This table holds 16 crystals that contain selenium. Each row gives the density, minimum direct gap and mean nearest-neighbour distance, calculated with r2SCAN in the unnamed plane-wave code.

```
crystal              density (g/cm³)  minimum direct gap (eV)  mean nearest-neighbour distance (Å)
Zn2PbTe2Se (Cm)                6.038                     1.22                                2.637
Ag2SeO4 (Fddd)                 5.774                     1.10                                1.856
Zn2Cd2Te3Se (C2)               5.638                     1.30                                2.594
ZrZnCu2Se4 (I-42m)             5.391                     1.00                                2.446
Zn2Cd2TeSe2S (P3m1)            5.316                     0.28                                2.507
Cd5Se2S3 (R3m)                 5.071                     1.16                                2.566
Mg2Zn2HgSe5 (I-4m2)            5.063                     1.41                                2.519
Mg2GeSnSe6 (R3)                5.028                     0.51                                2.605
NaNbSe3 (R3c)                  4.691                     1.01                                2.512
Mg2Zn3TeSe4 (R3m)              4.501                     1.13                                2.504
K2Ag2GeSe4 (Fddd)              4.481                     1.56                                2.627
MgCdSe2 (R3m)                  4.441                     1.86                                2.596
Mg2GaCuSe4 (I-42m)             4.303                     1.43                                2.465
Zr4Se7S (C2)                   3.897                     1.91                                2.506
Al4SeC2S (I-4)                 3.186                     1.87                                2.080
CaMg3Se4 (Cm)                  3.137                     3.19                                2.599
```

Zn2PbTe2Se has the highest density in the table, at 6.038 g/cm³. CaMg3Se4 has the lowest, at 3.137 g/cm³. As a rule, a higher density comes with a smaller minimum direct gap. The rule is a tendency, not a law.

An exception is Zn2PbTe2Se against Mg2GeSnSe6: Zn2PbTe2Se has the higher density of the two (6.038 g/cm³ against 5.028 g/cm³), yet its minimum direct gap of 1.22 eV is larger than that of Mg2GeSnSe6 (0.51 eV). Group the crystals. Those that contain zinc (6 of them) average 5.325 g/cm³ in density. The remaining ones average 4.401 g/cm³.